With PET-OMAD-S in UPET, the density, shear modulus, bulk modulus and minimum optical phonon frequency were calculated for 8 crystals of space group Cmm2, and the table collects the results.

```
crystal	density (g/cm³)	shear modulus (GPa)	bulk modulus (GPa)	min. optical phonon at Γ (cm⁻¹)
TaNb2WO8	8.123	101	250	98.7
HfTiW2O8	8.825	97	241	107.8
Sc3Al3Ga2N8	4.033	67	169	135.1
Ta3NbWMo3	14.021	63	218	38.9
TaNbMo2	11.798	62	206	88.4
AlGa3Bi2As2	6.185	25	50	40.2
Sc3Al3Ga2As8	4.023	13	63	31.8
Sc3Al3Ga2P8	2.819	12	75	42.0
```

- The bulk modulus of TaNb2WO8, 250 GPa, is the highest in the table, and that of AlGa3Bi2As2, 50 GPa, is the lowest.
- As a tendency, crystals whose bulk modulus is higher also have a higher shear modulus.
- The tendency does not hold for Sc3Al3Ga2P8 and AlGa3Bi2As2: the bulk modulus of Sc3Al3Ga2P8 is higher (75 GPa against 50 GPa), but its shear modulus, 12 GPa, is lower than that of AlGa3Bi2As2, 25 GPa.
- In the series Sc3Al3Ga2N8 169 GPa, Sc3Al3Ga2P8 75 GPa, Sc3Al3Ga2As8 63 GPa, one element descends its group and the bulk modulus declines steadily.
- The mean bulk modulus is 89 GPa for the 4 crystals that contain gallium and 229 GPa for all others.

Whether every one of these crystals can be made is not settled by such calculations. Some exist only on paper.